**Computed maximum shift of a host atom and maximum gap near the Fermi level across lithium interstitials**

The table below lists maximum shift of a host atom and maximum gap near the Fermi level for 12 lithium interstitials, all calculated with PBEsol in VASP.

| crystal | crystal structure | defect | max. shift of a host atom (Å) | max. gap near the Fermi level (eV) |
|---|---|---|---|---|
| AlInAsP | Pmm2 | Li interstitial, cell of 33 atoms | 0.09 | 1.0 |
| ZrTiPb2O6 | P4mm | Li interstitial, cell of 31 atoms | 0.52 | 2.1 |
| Si | P6_3/mmc | Li interstitial, cell of 49 atoms | 0.07 | 0.3 |
| ScAlIn2O6 | R3 | Li interstitial, cell of 41 atoms | 0.31 | 2.7 |
| AlF3 | ReO3 type | Li interstitial, cell of 33 atoms | 0.06 | 7.4 |
| WO3 | ReO3 type | Li interstitial, cell of 33 atoms | 0.03 | 0.7 |
| Sc3In2N5 | C2/m | Li interstitial, cell of 31 atoms | 0.26 | 1.1 |
| BaPbO3 | Imma | Li interstitial, cell of 31 atoms | 0.35 | 0.3 |
| Ca4Sb2O | I4/mmm | Li interstitial, cell of 36 atoms | 0.24 | 0.8 |
| SiC | R3m | Li interstitial, +2% biaxial strain in the (111) plane, cell of 55 atoms | 0.08 | 1.1 |
| SiO2 | P4_2/mnm | Li interstitial, +1.5% biaxial strain in the (001) plane, cell of 25 atoms | 0.16 | 5.1 |
| Al3As2P | P3m1 | Li interstitial, cell of 25 atoms | 0.07 | 1.2 |

No clear trend links maximum gap near the Fermi level to maximum shift of a host atom in this set. Averaged over the 6 crystals that contain oxygen, the maximum shift of a host atom is 0.27 Å, compared with 0.11 Å for the rest.